# Calculated mean nearest-neighbour distance, ionisation energy, surface energy and band gap for films that contain tin

Here we compare 10 films that contain tin. We calculate their mean nearest-neighbour distance, ionisation energy, surface energy and band gap with PBEsol, using the unnamed code.

| crystal | crystal structure | film | mean nearest-neighbour distance (Å) | ionisation energy (eV) | surface energy (J/m²) | band gap (eV) |
|---|---|---|---|---|---|---|
| GeSnTe2(11-20) | R3m | 6.4 Å | 2.76 | 4.61 | 0.424 | 0.34 |
| SrSnS2(010) | P2_1/c | 5.8 Å | 2.67 | 3.81 | 0.279 | 1.50 |
| GeSn4Te2S3(010) | R3m | 6.2 Å | 2.62 | 4.60 | 0.395 | 0.42 |
| SnSeS(110) | Imma | 8.0 Å | 2.56 | 5.82 | 0.333 | 0.67 |
| GeSnSeS(11-20) | R3m | 4.0 Å | 2.51 | 4.86 | 0.219 | 1.09 |
| Sn2S3(010) | Pnma | 5.7 Å | 2.44 | 5.91 | 0.498 | 1.58 |
| BeAg2SnS4(100) | I-4 | 14.1 Å | 2.22 | 5.33 | 0.723 | 1.25 |
| CaSnO3(10-11) | R-3 | 13.6 Å | 2.08 | 5.11 | 1.357 | 2.14 |
| HfSnO4(100) | Cmmm | 13.6 Å | 2.02 | 7.53 | 1.022 | 1.50 |
| SnSiO4(110) | C222_1 | 15.4 Å | 1.69 | 8.31 | 0.499 | 2.59 |

The ionisation energy and the mean nearest-neighbour distance mostly move in opposite directions in this table. SnSeS(110) and CaSnO3(10-11) break the tendency. The ionisation energy is higher for SnSeS(110) (5.82 eV, against 5.11 eV), while the mean nearest-neighbour distance is larger for SnSeS(110) (2.56 Å, against 2.08 Å). Of all entries, SnSiO4(110) shows the highest ionisation energy (8.31 eV), while SrSnS2(010) shows the lowest ionisation energy (3.81 eV).